Computed values for point defects in crystals that contain boron: density of states near the Fermi level and maximum atomic spin moment

For 9 point defects in crystals that contain boron, the density of states near the Fermi level and maximum atomic spin moment were calculated with r2SCAN, using the unnamed code, and are collected in the table below. The geometry of each crystal was taken from a previous relaxation with PBE.

```
crystal   crystal structure                                                    defect  DOS within 0.4 eV of the Fermi level (states/eV per atom)  max. spin moment of an atom (μB)
FeNiB2               Pmn2_1  B vacancy (next to 2 B, 3 Fe and 4 Ni), cell of 31 atoms                                                      0.505                              1.91
FeB                    Pnma                                                    25% Co                                                      0.597                              1.93
Zr2CrB2              P4/mbm                                Hf-doped, cell of 30 atoms                                                      0.574                              1.96
TiFeB2               Pmn2_1                 B vacancy (9-fold site), cell of 31 atoms                                                      0.407                              2.15
Fe2WB3                 Amm2                               W vacancy, cell of 35 atoms                                                      0.428                              2.21
FeCo3B2                Fmm2                                Ru-doped, cell of 36 atoms                                                      0.591                              2.67
ScNb2VB4               Amm2                                Mn-doped, cell of 32 atoms                                                      0.425                              2.72
TiMn2B6                R-3m                          H interstitial, cell of 37 atoms                                                      0.292                              2.88
VMnB2O6                 R-3                                In-doped, cell of 40 atoms                                                      0.253                              3.87
```

The maximum atomic spin moment mostly runs against the density of states near the Fermi level: crystals with a higher density of states near the Fermi level generally show a smaller maximum atomic spin moment. Not every pair follows the tendency. Ru-doped FeCo3B2 has the higher density of states near the Fermi level (0.591 states/eV per atom, compared with 0.505 states/eV per atom for the B vacancy in FeNiB2), yet its maximum atomic spin moment is larger (2.67 μB, compared with 1.91 μB). A mean density of states near the Fermi level of 0.506 states/eV per atom is found for the 5 crystals that contain iron, against 0.386 states/eV per atom for the remaining ones.